Calculated values of mean nearest-neighbour distance, longitudinal speed of sound and density for crystals of four elements

The table below lists the mean nearest-neighbour distance, longitudinal speed of sound and density of 6 crystals of four elements, which I calculated with r2SCAN in GPAW.

| crystal | mean nearest-neighbour distance (Å) | longitudinal speed of sound (km/s) | density (g/cm³) |
|---|---|---|---|
| ZnCdHgTe3 (P3m1) | 2.7392 | 3.178 | 6.40 |
| Ga2AgAsSe2 (I-4m2) | 2.4816 | 4.161 | 5.47 |
| CsZn4AsP2 (P4/mmm) | 2.5946 | 3.939 | 5.00 |
| AlGaAg2S4 (I-4) | 2.3414 | 4.759 | 4.26 |
| Cs2NaYCl6 (Fm-3m) | 2.8706 | 3.530 | 3.17 |
| Li2ZnSiS4 (I-4) | 2.2391 | 5.625 | 2.51 |

I obtain the largest mean nearest-neighbour distance for Cs2NaYCl6, with 2.8706 Å, and the smallest for Li2ZnSiS4, with 2.2391 Å. There is a general tendency for the mean nearest-neighbour distance to be smaller when the longitudinal speed of sound is higher. This does not hold for Cs2NaYCl6 and ZnCdHgTe3. Although the longitudinal speed of sound of Cs2NaYCl6 is higher (3.530 km/s compared with 3.178 km/s), its mean nearest-neighbour distance of 2.8706 Å is larger than the 2.7392 Å of ZnCdHgTe3.